Calculated maximum shift of a host atom, defect formation energy and outward shift of the neighbours of bismuth vacancies

Calculations with PBE+D3(BJ) in VASP 6.6.1 yield the maximum shift of a host atom, defect formation energy and outward shift of the neighbours of 14 bismuth vacancies, which the table collects.

| crystal | crystal structure | defect | max. shift of a host atom (Å) | defect formation energy (eV) | mean outward shift of neighbours (Å) |
|---|---|---|---|---|---|
| PdBi2 | I4/mmm | Bi vacancy, cell of 26 atoms | 0.2 | 0.6 | 0.09 |
| NaBi3 | P6_3/mmc | Bi vacancy, cell of 23 atoms | 0.3 | 0.6 | −0.06 |
| Bi4Se3 | R-3m | Bi vacancy (next to 3 Bi and 3 Se), cell of 27 atoms | 0.3 | 1.0 | −0.16 |
| Bi4SeS | P-3m1 | Bi vacancy (next to 3 Bi and 3 S), cell of 35 atoms | 0.4 | 1.0 | −0.20 |
| Bi6Te5Se | P3m1 | Bi vacancy (site 6 of 6), cell of 35 atoms | 0.4 | 1.6 | −0.42 |
| BiSe | P-3m1 | Bi vacancy (site 3 of 3), cell of 35 atoms | 0.2 | 1.7 | 0.04 |
| BiSbTe2Se | Cm | Bi vacancy (next to 1 Se and 5 Te), cell of 29 atoms | 0.5 | 1.8 | −0.06 |
| BiSbTe3 | Pmc2_1 | Bi vacancy (site 2 of 2), cell of 39 atoms | 1.4 | 1.9 | −0.26 |
| Bi3SbTe5S | Pm | Bi vacancy (site 2 of 3), cell of 29 atoms | 0.4 | 1.9 | −0.06 |
| SnBi2Sb2Te7 | P-3m1 | Bi vacancy, cell of 35 atoms | 0.2 | 2.0 | −0.08 |
| Bi3SbTe6 | R3m | Bi vacancy (site 3 of 3), cell of 29 atoms | 0.2 | 2.4 | −0.05 |
| Bi2Sb2Te5Se | R3m | Bi vacancy (site 1 of 2), cell of 29 atoms | 0.2 | 2.5 | −0.10 |
| Bi2Te2Se | R-3m | Bi vacancy, cell of 34 atoms | 0.1 | 2.7 | 0.01 |
| BiSeI | Pnma | Bi vacancy, cell of 23 atoms | 1.7 | 2.8 | −0.56 |

Among the crystals, 8 contain tellurium. Their defect formation energies average 2.1 eV, those of the others 1.3 eV. The table shows no clear relation between defect formation energy and outward shift of the neighbours. All defects are taken as neutral. Their energies are given for atoms exchanged with the pure elements.